Computed mean nearest-neighbour distance, net spin moment per atom and density of states near the Fermi level for films with (100) faces

For 9 films with (100) faces, we calculated the mean nearest-neighbour distance, net spin moment per atom and density of states near the Fermi level with PBE, using Quantum ESPRESSO 7.5. The results are collected in the table below.

```json
[
  {"crystal": "MnMo(100)", "crystal structure": "Cmmm", "film": "6.2 Å", "mean nearest-neighbour distance (Å)": 2.5401, "net moment per atom (μB)": 1.25, "DOS within 0.2 eV of the Fermi level (states/eV per atom)": 1.27},
  {"crystal": "Fe2Ru(100)", "crystal structure": "Fmmm", "film": "5.7 Å", "mean nearest-neighbour distance (Å)": 2.3938, "net moment per atom (μB)": 1.78, "DOS within 0.2 eV of the Fermi level (states/eV per atom)": 1.11},
  {"crystal": "MnCoAs2(100)", "crystal structure": "Pmn2_1", "film": "6.9 Å", "mean nearest-neighbour distance (Å)": 2.3346, "net moment per atom (μB)": 0.75, "DOS within 0.2 eV of the Fermi level (states/eV per atom)": 0.60},
  {"crystal": "CoRuSi2(100)", "crystal structure": "P2_1", "film": "13.8 Å", "mean nearest-neighbour distance (Å)": 2.3237, "net moment per atom (μB)": 0.08, "DOS within 0.2 eV of the Fermi level (states/eV per atom)": 0.50},
  {"crystal": "CaMnSi(100)", "crystal structure": "P4/nmm", "film": "3.9 Å", "mean nearest-neighbour distance (Å)": 2.5560, "net moment per atom (μB)": 1.11, "DOS within 0.2 eV of the Fermi level (states/eV per atom)": 0.85},
  {"crystal": "MnP(100)", "crystal structure": "Pnma", "film": "5.2 Å", "mean nearest-neighbour distance (Å)": 2.3083, "net moment per atom (μB)": 1.23, "DOS within 0.2 eV of the Fermi level (states/eV per atom)": 0.75},
  {"crystal": "Fe3Ni2(100)", "crystal structure": "C2/m", "film": "11.6 Å", "mean nearest-neighbour distance (Å)": 2.3923, "net moment per atom (μB)": 1.89, "DOS within 0.2 eV of the Fermi level (states/eV per atom)": 1.05},
  {"crystal": "Co3NiCu2(100)", "crystal structure": "C2/m", "film": "6.2 Å", "mean nearest-neighbour distance (Å)": 2.4652, "net moment per atom (μB)": 0.98, "DOS within 0.2 eV of the Fermi level (states/eV per atom)": 1.29},
  {"crystal": "VWO4(100)", "crystal structure": "Cmmm", "film": "13.3 Å", "mean nearest-neighbour distance (Å)": 1.9030, "net moment per atom (μB)": 0.29, "DOS within 0.2 eV of the Fermi level (states/eV per atom)": 0.39}
]
```

The mean nearest-neighbour distance and the density of states near the Fermi level broadly rise together: a larger mean nearest-neighbour distance usually goes with a higher density of states near the Fermi level. An example that departs from the trend is CaMnSi(100). Its mean nearest-neighbour distance of 2.5560 Å lies above the 2.3938 Å of Fe2Ru(100), yet its density of states near the Fermi level is lower: 0.85 states/eV per atom against 1.11 states/eV per atom.